Listed below are 18 crystals of two elements, each with its basal-plane phonon-limited resistivity at 300 K, density of states near the Fermi level, electron–phonon coupling constant and formation energy, all calculated with r2SCAN as implemented in the unnamed plane-wave code.

```
crystal  structure  basal-plane phonon-limited resistivity at 300 K (μΩ cm)  DOS within 0.2 eV of the Fermi level (states/eV per atom)  electron–phonon coupling λ  formation energy (eV/atom)
Sc3O        P6_322                                                      243                                                      1.266                        0.56                       -1.58
Y3O         P6_322                                                      175                                                      1.204                        0.67                       -1.52
TaNi3     P6_3/mmc                                                       34                                                      0.489                        0.39                       -0.32
TaPd3     P6_3/mmc                                                       21                                                      0.465                        0.38                       -0.45
TaNi        P4/nmm                                                       13                                                      0.503                        0.34                       -0.24
TaPd        P4/nmm                                                       12                                                      0.502                        0.35                       -0.38
TaPt        P4/nmm                                                       12                                                      0.430                        0.37                       -0.68
TaAu        P4/mmm                                                       11                                                      0.609                        0.45                       -0.04
TaIr3     P6_3/mmc                                                       11                                                      0.335                        0.22                       -0.73
TaPt        P4/mmm                                                       10                                                      0.510                        0.33                       -0.69
PdPt          R-3m                                                       10                                                      1.803                        0.45                       -0.05
InAu2       I4/mmm                                                        9                                                      0.309                        0.51                       -0.18
InPd5        P-62m                                                        8                                                      0.687                        0.18                       -0.34
InAg5        P-62m                                                        5                                                      0.260                        0.21                       -0.04
InCu5        P-62m                                                        5                                                      0.289                        0.26                        0.02
AuPd          R-3m                                                        4                                                      0.604                        0.15                       -0.07
AgPd          R-3m                                                        3                                                      0.448                        0.14                       -0.08
CuPd          R-3m                                                        3                                                      0.441                        0.13                       -0.09
```

In general, the basal-plane phonon-limited resistivity at 300 K increases with the electron–phonon coupling constant, although the correspondence is not strict. InAu2 departs from this tendency. Its electron–phonon coupling constant is larger than that of TaNi (0.51 against 0.34), yet its basal-plane phonon-limited resistivity at 300 K is lower (9 μΩ cm against 13 μΩ cm).